Point defects in crystals that contain aluminium, calculated change in volume per atom, density of states near the Fermi level and distance to the site's neighbours

Below are change in volume per atom, density of states near the Fermi level and distance to the site's neighbours of 11 point defects in crystals that contain aluminium. All values come from PBEsol calculations in VASP.

```
crystal      crystal structure                                                               defect  change in volume (%)  DOS within 0.4 eV of the Fermi level (states/eV per atom)  mean distance to neighbours (Å)
Al2Pt             antifluorite                                           Co-doped, cell of 24 atoms                  -1.7                                                       0.43                             2.43
Al2Cu                   I4/mcm                                                             12.5% Pt                   1.4                                                       0.36                             2.57
AlCu                       P-1                                                               10% Ag                   2.6                                                       0.22                             2.61
AlRu                    P4/mmm  In-doped, −2.4% biaxial strain in the (001) plane, cell of 32 atoms                   1.2                                                       0.71                             2.62
Al4Ni3Pt                  Cmmm                                           Zn-doped, cell of 32 atoms                  -0.1                                                       0.35                             2.73
NbAlMo2                   Ama2                                                               25% Ti                  -0.8                                                       0.72                             2.89
TiNbAlC                  P-3m1                                                               25% Zn                  -0.2                                                       0.41                             2.95
Ti3Nb3Al2C4               P3m1                                                               25% Hg                   1.5                                                       0.37                             3.06
Zr3Hf2Al                   R32                                           Nb-doped, cell of 24 atoms                  -0.9                                                       0.92                             3.08
La3Al11                   Immm                                           Sn-doped, cell of 28 atoms                   1.4                                                       0.41                             3.14
Al4Ag                    P-6m2                                                             16.7% Pb                   4.5                                                       0.38                             3.18
```

The change in volume per atom and the density of states near the Fermi level largely run against each other: a larger change in volume per atom usually comes with a lower density of states near the Fermi level. An exception: the change in volume per atom of Al4Ag with 16.7% Pb is larger than that of Zn-doped Al4Ni3Pt (4.5 % against -0.1 %), whereas its density of states near the Fermi level is higher (0.38 states/eV per atom against 0.35 states/eV per atom). A further deviation concerns In-doped AlRu and TiNbAlC with 25% Zn. Although In-doped AlRu has the larger change in volume per atom (1.2 %, compared with -0.2 % for TiNbAlC with 25% Zn), its density of states near the Fermi level is higher, at 0.71 states/eV per atom compared with 0.41 states/eV per atom for TiNbAlC with 25% Zn. Nb-doped Zr3Hf2Al has the highest density of states near the Fermi level in the table, 0.92 states/eV per atom. The lowest density of states near the Fermi level, 0.22 states/eV per atom, belongs to AlCu with 10% Ag.